Computed effective electron mass, volume per atom and effective hole mass for crystals that contain caesium

Below are PBE values of effective electron mass, volume per atom and effective hole mass for 12 crystals that contain caesium, all calculated with the unnamed plane-wave code.

| crystal | structure | electron mass (mₑ) | volume per atom (Å³) | hole mass (mₑ) |
|---|---|---|---|---|
| CsLuTi2O6 | Amm2 | 1.4 | 13.60 | 1.935 |
| CsLiCdF4 | P4/mmm | 0.6 | 20.90 | 1.633 |
| CsRbHgPdI6 | P4/nmm | 0.5 | 44.60 | 1.299 |
| Cs2RbF3 | I4/mmm | 0.4 | 27.10 | 2.113 |
| Cs2InTlCl6 | Fm-3m | 0.4 | 35.68 | 0.730 |
| CsTlCl3 | Fm-3m | 0.3 | 36.45 | 0.650 |
| CsS2O6 | R-3m | 0.3 | 11.53 | 0.843 |
| Cs2InTlCl6 | R3m | 0.2 | 35.68 | 0.557 |
| Cs2LiPb3I9 | P-3m1 | 0.2 | 51.98 | 0.171 |
| Cs2TlPb3I9 | P-3m1 | 0.2 | 52.00 | 0.168 |
| CsPbI2Br | P4/mmm | 0.2 | 49.22 | 0.162 |
| CsPbI3 | cubic perovskite | 0.2 | 52.32 | 0.155 |

A larger volume per atom mostly goes with a smaller effective hole mass, though not in every case. Cs2RbF3 runs against this trend: its volume per atom is larger than that of CsS2O6 (27.10 Å³ against 11.53 Å³), yet its effective hole mass is larger (2.113 mₑ against 0.843 mₑ). A further departure occurs for CsRbHgPdI6 and Cs2InTlCl6 (R3m): although CsRbHgPdI6 has a larger volume per atom (44.60 Å³ versus 35.68 Å³), its effective hole mass (1.299 mₑ) is larger than that of Cs2InTlCl6 (R3m) (0.557 mₑ). Averaged over the 5 crystals that contain iodine, the volume per atom is 50.02 Å³, against 25.85 Å³ for the rest. Of all entries, CsPbI3 has the largest volume per atom, at 52.32 Å³, and CsS2O6 the smallest volume per atom, at 11.53 Å³.